The table below lists volume per atom and transverse speed of sound for 10 crystals that contain aluminium. All values are calculated, using PET-MAD-S 1.6+D3(BJ) in UPET.

\begin{tabular}{lrr}
\hline
crystal & volume per atom (Å³) & transverse speed of sound (km/s) \\
\hline
YScAl4N6 (Pm) & 9.96 & 5.28 \\
Al10SbAsP8 (Pm) & 21.24 & 3.95 \\
Al4As3P (P-43m) & 21.99 & 3.50 \\
Al2SbAs (R3m) & 25.76 & 2.81 \\
V4AlGaBi2O16 (P1) & 11.30 & 2.70 \\
AlCuTeS (P-4) & 22.16 & 2.47 \\
AlGa4Sb5 (I-4) & 28.55 & 2.30 \\
AlAuSeS (Cc) & 22.27 & 1.73 \\
AlAgTeSe (I2\_12\_12\_1) & 27.04 & 1.70 \\
AlCdAgHgTe4 (I-4) & 32.36 & 1.48 \\
\hline
\end{tabular}

- Volume per atom and transverse speed of sound tend to go opposite ways. Where the volume per atom is larger, the transverse speed of sound is usually lower.
- Compare Al4As3P with V4AlGaBi2O16. Al4As3P has a larger volume per atom (21.99 Å³ against 11.30 Å³). Its transverse speed of sound, though, is higher: 3.50 km/s against 2.70 km/s.
- Al2SbAs and AlCuTeS are another exception. Al2SbAs has the larger volume per atom, 25.76 Å³ against 22.16 Å³. Still, its transverse speed of sound is higher, 2.81 km/s against 2.47 km/s.
- Of all these crystals, YScAl4N6 has the highest transverse speed of sound and AlCdAgHgTe4 the lowest. The values are 5.28 km/s and 1.48 km/s.
- The 3 crystals that contain tellurium have a mean transverse speed of sound of 1.88 km/s. The others average 3.18 km/s.

Not all of these crystals may be possible to make. The calculations do not show that, and some exist only on paper.